We report the ionisation energy, electron affinity and minimum direct gap of 13 films that contain sulfur. Each value was calculated with PBE+D3(BJ), as implemented in SIESTA 5.4.2. Structural relaxation had been carried out with PBE before the present calculations.

```
crystal           crystal structure    film  ionisation energy (eV)  electron affinity (eV)  minimum direct gap (eV)
ZnS(11-20)                      R3m   5.8 Å                    6.02                     3.0                      3.0
Zn3CdS4(11-20)                 P3m1   7.8 Å                    6.06                     3.5                      2.6
Mg2ZnTe2S(11-20)               P3m1   8.7 Å                    5.67                     3.6                      2.1
Ga2TeS2(100)                 I4_1md  14.5 Å                    5.21                     3.4                      1.8
CuAgS(010)                     Cmcm  10.3 Å                    4.84                     4.3                      1.1
Rb2S3(100)                   Cmc2_1  15.1 Å                    4.02                     2.7                      1.4
CdSO4(100)                   Pmn2_1  16.4 Å                    7.33                     4.6                      3.0
Cd5Se2S3(11-20)                 R3m   8.5 Å                    5.80                     4.1                      1.7
Zn2SeS(11-20)                  P3m1   7.9 Å                    6.11                     3.5                      2.6
Mg5Se2S3(11-20)                 R3m   8.2 Å                    6.23                     3.1                      3.1
Zn4CdTeS4(11-20)                R3m   8.0 Å                    5.56                     3.6                      1.9
GaInS3(010)                      Cm   3.8 Å                    5.94                     3.6                      2.5
Ga2S3(010)                       Cc  13.1 Å                    6.00                     4.2                      1.8
```

The largest minimum direct gap in the set belongs to Mg5Se2S3(11-20), at 3.1 eV, while CuAgS(010) has the smallest minimum direct gap, at 1.1 eV. Where the minimum direct gap is larger, the ionisation energy is usually higher too. Compared with Ga2S3(010), Mg2ZnTe2S(11-20) has a larger minimum direct gap (2.1 eV against 1.8 eV) but a lower ionisation energy (5.67 eV against 6.00 eV), contrary to the trend.